# Table of point defects in crystals that contain carbon with density of states near the Fermi level and defect formation energy

Below are density of states near the Fermi level and defect formation energy for 17 point defects in crystals that contain carbon. All numbers come from our own PBEsol calculations in VASP.

| crystal | crystal structure | defect | DOS within 0.4 eV of the Fermi level (states/eV per atom) | defect formation energy (eV) |
|---|---|---|---|---|
| Ga2CO | P3m1 | Ga vacancy (next to 1 C and 3 O), cell of 35 atoms | 0.154 | -0.06 |
| Hf5C4N | R-3m | O interstitial, cell of 31 atoms | 0.173 | 0.92 |
| Si4Ge2SnC3 | P3m1 | Sn-on-Si antisite (site 3 of 4), cell of 30 atoms | 0.174 | -0.01 |
| Si2GeC | P3m1 | C vacancy, +2% biaxial strain in the (0001) plane, cell of 35 atoms | 0.181 | -0.98 |
| Ge3C | P6_3mc | C interstitial, cell of 33 atoms | 0.236 | 0.31 |
| NbSi2C3 | P3m1 | Si-on-Nb antisite, cell of 24 atoms | 0.263 | -0.52 |
| ZrTaC2 | P4/mmm | Ta-on-Zr antisite, cell of 32 atoms | 0.267 | 0.46 |
| Ge7C | P-43m | Ge vacancy (next to 4 Ge), cell of 31 atoms | 0.277 | 1.62 |
| Ta2C | CdI2 type | B interstitial, cell of 28 atoms | 0.290 | -0.19 |
| Ti4CN3 | R-3m | C-on-N antisite (site 2 of 2), cell of 32 atoms | 0.344 | 1.84 |
| TaNb5C2N4 | Cm | Nb vacancy (site 5 of 5), cell of 23 atoms | 0.345 | 3.69 |
| TaC | P6_3mc | Ta vacancy (site 2 of 2), cell of 31 atoms | 0.371 | 4.34 |
| Ti2CO | R-3m | C interstitial, cell of 29 atoms | 0.384 | 4.59 |
| CrMoCN | P-6m2 | N interstitial, cell of 33 atoms | 0.450 | 3.66 |
| MoSiC2 | P6_3mc | C vacancy (next to 1 Mo and 3 Si), cell of 31 atoms | 0.476 | 1.43 |
| Ti2SnC | P6_3/mmc | C interstitial, +1.6% biaxial strain in the (0001) plane, cell of 33 atoms | 0.506 | 2.57 |
| Nb6CN2 | P-3m1 | N vacancy, cell of 35 atoms | 0.542 | 3.70 |

- For the density of states near the Fermi level, the N vacancy in Nb6CN2 leads the table with 0.542 states/eV per atom, and the Ga vacancy in Ga2CO comes last with 0.154 states/eV per atom.
- We see a general tendency for a higher density of states near the Fermi level to go with a higher defect formation energy.
- Not every pair follows the pattern. For the B interstitial in Ta2C and the O interstitial in Hf5C4N, the densities of states near the Fermi level are 0.290 states/eV per atom and 0.173 states/eV per atom, so the B interstitial in Ta2C has the higher density of states near the Fermi level, yet the defect formation energies are -0.19 eV and 0.92 eV, and the defect formation energy of the B interstitial in Ta2C is the lower one.

Defect energies refer to neutral defects, with atoms exchanged with the pure elements.